**Computed maximum atomic spin moment and gap between filled and empty levels for point defects in crystals that contain nitrogen**

The table below lists the maximum atomic spin moment and gap between filled and empty levels of 16 point defects in crystals that contain nitrogen, all calculated with HSE06 in the unnamed code. The structures used here had been relaxed beforehand with a different method, r2SCAN.

```
crystal     crystal structure                                      defect  max. spin moment of an atom (μB)  gap between filled and empty levels (eV)
Mg3BN3                 P4/mmm  Mg vacancy (4-fold site), cell of 55 atoms                             0.353                                       0.0
CuPN2                   I-42d                  Fe-doped, cell of 32 atoms                             3.693                                       0.0
Ag3SeNO3                  R3c                  Bi-doped, cell of 32 atoms                             0.192                                       0.0
AlGaB4N6                   Cm                  Zn-doped, cell of 72 atoms                             0.169                                       0.2
AlGa2In3N6                 Cm                  Hg-doped, cell of 36 atoms                             0.325                                       0.2
Sc3AlIn2N6               P31m                Sc vacancy, cell of 35 atoms                             0.586                                       0.7
Ge3N4                  P6_3/m                                    5.56% Ag                             0.657                                       0.8
ZnAlNO                 Pmc2_1                  As-doped, cell of 32 atoms                             0.327                                       0.9
Al2InN3                    Cm     far pair of C dopants, cell of 36 atoms                             0.403                                       1.0
LiGe2N3                Cmc2_1   N vacancy (3-fold site), cell of 35 atoms                             0.116                                       1.1
Ba2ZnAsN               P2_1/m            N interstitial, cell of 31 atoms                             0.218                                       1.2
Al3BN4                 Cmc2_1           Al interstitial, cell of 33 atoms                             0.155                                       1.3
Ge2SnN4                P2_1/m                Sn vacancy, cell of 27 atoms                             0.651                                       1.4
Ga3InN4                P6_3mc            N interstitial, cell of 49 atoms                             0.249                                       1.4
YGa2N3                   P3m1                 Y vacancy, cell of 23 atoms                             0.210                                       1.9
Si2N2O                 Cmc2_1                   V-doped, cell of 40 atoms                             0.802                                       3.0
```

No clear pattern connects gap between filled and empty levels with maximum atomic spin moment across the table.